## Point defects in crystals that contain zinc: maximum gap near the Fermi level, substitution energy and change in volume per atom

This entry holds the maximum gap near the Fermi level, substitution energy and change in volume per atom of 14 point defects in crystals that contain zinc, as calculated with LDA in VASP 6.6.1.

```
crystal,crystal structure,defect,max. gap near the Fermi level (eV),substitution energy (eV),change in volume (%)
MgZn4CdO6,P3m1,"S-doped, cell of 36 atoms",0.6,2.46,3.1
ZnCdTe2,P-4m2,"Bi-doped, cell of 32 atoms",1.0,2.11,3.1
MgZnO2,P-4m2,"Cu-doped, cell of 32 atoms",0.9,5.25,-0.4
MgZn2O3,Cmc2_1,"La-doped, cell of 36 atoms",1.7,0.06,4.2
LiZnP,half-Heusler,"Ni-doped, cell of 48 atoms",0.9,1.90,-0.9
MgZn2CdO4,Pmm2,"In-doped, −3% biaxial strain in the (100) plane, cell of 32 atoms",0.7,-0.63,0.4
ZnAl2O4,spinel,"Mg-doped, cell of 28 atoms",4.5,-2.61,0.1
MgZn3O4,P3m1,"Y-doped, cell of 32 atoms",1.0,-0.37,3.6
ZnGeN2,R3m,"O-doped, cell of 28 atoms",0.2,-0.96,1.7
ZnSnP2,I-42d,"Au-doped, cell of 32 atoms",0.5,0.98,0.4
ZnCd3S4,P-43m,"In-doped, cell of 32 atoms",1.0,0.90,1.2
MgZnCd4Se6,Pm,"Cl-doped, cell of 24 atoms",0.7,0.34,1.2
MgZn2S3,P3m1,"Sn-doped, +1% biaxial strain in the (0001) plane, cell of 24 atoms",1.0,2.02,3.2
ZnCdSeS,R3m,"I-doped, cell of 28 atoms",1.1,1.19,3.7
```

The substitution energy is highest for Cu-doped MgZnO2, with 5.25 eV, and lowest for Mg-doped ZnAl2O4, with -2.61 eV. Maximum gap near the Fermi level and substitution energy do not appear to be connected in any clear way here. Here the defects carry no charge, and the energies assume that atoms are exchanged with the pure elements.